Crystals that contain gallium: maximum zone-centre phonon frequency without LO shift, shear modulus and Poisson's ratio

Here are the maximum zone-centre phonon frequency without LO shift, shear modulus and Poisson's ratio of 8 crystals that contain gallium, as obtained from SevenNet-0+D3(BJ) calculations with SevenNet.

```
crystal             max. phonon at Γ, no LO shift (cm⁻¹)  shear modulus (GPa)  Poisson's ratio
ZnGa2Se2S2 (Cmm2)                                 301.65                   23            0.293
YGa2InO6 (P-3m1)                                  669.29                   63            0.330
AlGaS3 (Cm)                                       444.44                   31            0.323
Al2GaInSe6 (R3)                                   309.46                   19            0.385
Ga4SeS3 (Cm)                                      323.73                   13            0.302
Ga4TeSe3 (P3m1)                                   281.88                   14            0.285
TaNbGa2O8 (P2)                                    786.98                   74            0.328
Mg2GaAgSe4 (I-42m)                                266.60                   14            0.374
```

In this table the shear modulus and the Poisson's ratio show no clear relation. The 3 crystals that contain sulfur have a mean Poisson's ratio of 0.306, against 0.340 for the rest.